The table below lists the effective hole mass and density of 14 crystals that contain silicon, all calculated with AM05 in SIESTA.

| crystal | structure | hole mass (mₑ) | density (g/cm³) |
|---|---|---|---|
| HfSi2GeO8 | Cm | 4.31 | 5.696 |
| SnSiO4 | C222_1 | 3.46 | 3.791 |
| Si2SnO6 | C2 | 2.77 | 3.602 |
| SiGe2PbO8 | P3m1 | 2.75 | 3.059 |
| SiGe2SnO8 | P3m1 | 2.40 | 2.626 |
| Lu2CdSiO6 | R-3 | 2.03 | 8.406 |
| Si3SnO8 | P3m1 | 1.96 | 2.291 |
| HfSiGe2O8 | P3m1 | 1.89 | 2.985 |
| Cd4SiGeO8 | P3m1 | 1.43 | 5.870 |
| Mg3ZnSi2O8 | R-3m | 1.37 | 3.988 |
| SiGeO4 | P-42_1m | 1.27 | 5.210 |
| MgZnSiO4 | Imma | 1.13 | 4.481 |
| Zn4SiS6 | Cc | 0.66 | 3.726 |
| Si10Ge5Sn | P1 | 0.16 | 3.601 |

In this set, no crystal exceeds Lu2CdSiO6 in density (8.406 g/cm³), and none falls below Si3SnO8 (2.291 g/cm³). In this table, the effective hole mass and the density show no clear relation to each other. The 5 crystals that contain tin have a mean density of 3.182 g/cm³, the others one of 4.825 g/cm³. It should be kept in mind that some of these crystals exist only on paper. The calculations do not show whether each of them can actually be made.